Here we collect calculated values of the defect formation energy and gap between filled and empty levels for 13 point defects in crystals that contain aluminium. Every value comes from PBEsol calculations run in Quantum ESPRESSO.

| crystal | crystal structure | defect | defect formation energy (eV) | gap between filled and empty levels (eV) |
|---|---|---|---|---|
| ScAlGa2O6 | R3 | Sc vacancy, cell of 39 atoms | 13.1 | 0.00 |
| AlGa2P2N | Imm2 | N vacancy, cell of 29 atoms | 2.5 | 0.00 |
| AlGa2P3 | P3m1 | Ga-on-P antisite (site 1 of 6), cell of 36 atoms | 2.5 | 0.00 |
| Al2PN | R3m | P-on-Al antisite (4-fold site), cell of 28 atoms | 1.6 | 0.00 |
| MgAlGaO4 | Imma | Al-on-Mg antisite, cell of 28 atoms | 1.9 | 0.00 |
| Li2AlGaO4 | C2/m | Al vacancy, cell of 31 atoms | 11.8 | 0.00 |
| Al3InO6 | R3 | In vacancy, cell of 39 atoms | 7.9 | 0.02 |
| AlIn5N6 | P3m1 | Al-on-In antisite (site 5 of 5), cell of 36 atoms | -2.7 | 0.04 |
| Al2GaBP3N | Amm2 | O interstitial, cell of 33 atoms | -2.2 | 0.31 |
| ScAlIn2N4 | C2/m | N interstitial, cell of 33 atoms | 2.3 | 0.50 |
| AlGaInN3 | P3m1 | Al-on-Ga antisite, cell of 24 atoms | -2.2 | 1.37 |
| InAlN2 | I-42d | Al-on-In antisite, cell of 32 atoms | -2.4 | 1.47 |
| AlGa5N6 | Cm | Al-on-Ga antisite (site 3 of 5), cell of 24 atoms | -1.7 | 2.33 |

If we separate out the 8 crystals that contain nitrogen, their mean gap between filled and empty levels comes to 0.75 eV, compared with 0.00 eV for the rest. There is a tendency, rather than a strict rule, for a larger gap between filled and empty levels to accompany a lower defect formation energy. Compare the Al-on-Ga antisite in AlGa5N6 with the Al-on-In antisite in AlIn5N6. The gap between filled and empty levels is 2.33 eV for the Al-on-Ga antisite in AlGa5N6 and 0.04 eV for the Al-on-In antisite in AlIn5N6, so the Al-on-Ga antisite in AlGa5N6 has the larger gap between filled and empty levels, but its defect formation energy is higher: -1.7 eV against -2.7 eV. A further exception is the In vacancy in Al3InO6, which has a larger gap between filled and empty levels than the P-on-Al antisite in Al2PN (0.02 eV compared with 0.00 eV) but a higher defect formation energy (7.9 eV compared with 1.6 eV). All defects considered here are neutral. Their energies are given for atoms exchanged with the pure elements.